Below are calculated values of the formation energy and maximum atomic spin moment for 8 crystals that contain zinc, obtained with PBEsol in VASP. The column of mean atomic masses is derived from the formulas, not from the calculations.

| crystal | structure | formation energy (eV/atom) | max. spin moment of an atom (μB) | mean atomic mass (u) |
|---|---|---|---|---|
| Mg3MnZn2O6 | P3m1 | -2.049 | 4.32 | 29.6 |
| LaZn2Fe | P4/mmm | 0.047 | 2.34 | 81.4 |
| ZnFeCo4O8 | R3m | -1.218 | 2.25 | 34.6 |
| CaZn5CdCo5 | P3m1 | 0.063 | 1.46 | 64.5 |
| ZnNiO2 | P-4m2 | -0.926 | 1.11 | 39.0 |
| ZnCuSn2O6 | R3 | -1.377 | 0.62 | 46.2 |
| V2Zn3Al3 | C222 | -0.082 | 0.60 | 47.4 |
| Mg2ZnCd2CuO6 | Cm | -1.517 | 0.57 | 41.5 |

The formation energy is highest for CaZn5CdCo5 (0.063 eV/atom) and lowest for Mg3MnZn2O6 (-2.049 eV/atom). There is a general tendency for the mean atomic mass to be higher where the formation energy is higher. A counterexample is ZnFeCo4O8, whose formation energy (-1.218 eV/atom) is higher than that of Mg2ZnCd2CuO6 (-1.517 eV/atom) but whose mean atomic mass (34.6 u) is lower than the value for Mg2ZnCd2CuO6 (41.5 u). The mean formation energy is -1.417 eV/atom among the 5 crystals that contain oxygen and 0.009 eV/atom among those that do not.